## Crystals that contain tantalum: computed mean nearest-neighbour distance and density of states near the Fermi level

The table lists mean nearest-neighbour distance and density of states near the Fermi level for 19 crystals that contain tantalum, calculated at the PBEsol level with VASP. Values of mean atomic mass come from the chemical formula rather than from the calculations.

\begin{tabular}{lrrrr}
\hline
crystal & structure & mean nearest-neighbour distance (Å) & DOS within 0.2 eV of the Fermi level (states/eV per atom) & mean atomic mass (u) \\
\hline
TaAlOs2 & Heusler & 2.67 & 0.1 & 147.10 \\
TaS4 & P4/mcc & 2.25 & 0.2 & 61.84 \\
SrCaTa2O6 & Amm2 & 2.12 & 0.3 & 58.56 \\
TiTaSi3Ge & C2 & 2.55 & 0.3 & 64.28 \\
TaW2Si4Ge2 & Cm & 2.64 & 0.3 & 89.58 \\
TaW3 & P4/mmm & 2.75 & 0.4 & 183.12 \\
TaP4 & C2/c & 2.26 & 0.4 & 60.97 \\
HfTaVC2 & R3m & 2.15 & 0.4 & 86.88 \\
Zr2TiTaN2 & Amm2 & 2.14 & 0.4 & 73.21 \\
TaMo2SbN2 & P4mm & 2.25 & 0.4 & 87.10 \\
TiTaCu6 & Pmm2 & 2.52 & 0.5 & 76.26 \\
TaGa2 & P6/mmm & 2.63 & 0.5 & 106.80 \\
ZrTiTa2Si4 & Pmmm & 2.59 & 0.5 & 76.67 \\
Ta2W3 & Fmmm & 2.73 & 0.6 & 182.68 \\
ZrTi2TaSi4 & Cmmm & 2.62 & 0.6 & 60.03 \\
TaVMoC2 & R3m & 2.10 & 0.6 & 70.37 \\
Ta3Cu4 & I4/mmm & 2.59 & 0.7 & 113.86 \\
Ta3Nb3Pb2 & R32 & 2.73 & 1.2 & 154.50 \\
HfTa3 & Cmmm & 2.82 & 1.5 & 180.33 \\
\hline
\end{tabular}

HfTa3 has the largest mean nearest-neighbour distance in the table (2.82 Å), and TaVMoC2 has the smallest mean nearest-neighbour distance (2.10 Å). In general, the mean nearest-neighbour distance is larger where the mean atomic mass is higher. Compare HfTaVC2 with ZrTi2TaSi4: the mean atomic mass is 86.88 u against 60.03 u, while the mean nearest-neighbour distance is 2.15 Å against 2.62 Å, so the mean nearest-neighbour distance of HfTaVC2 is smaller despite its higher mean atomic mass.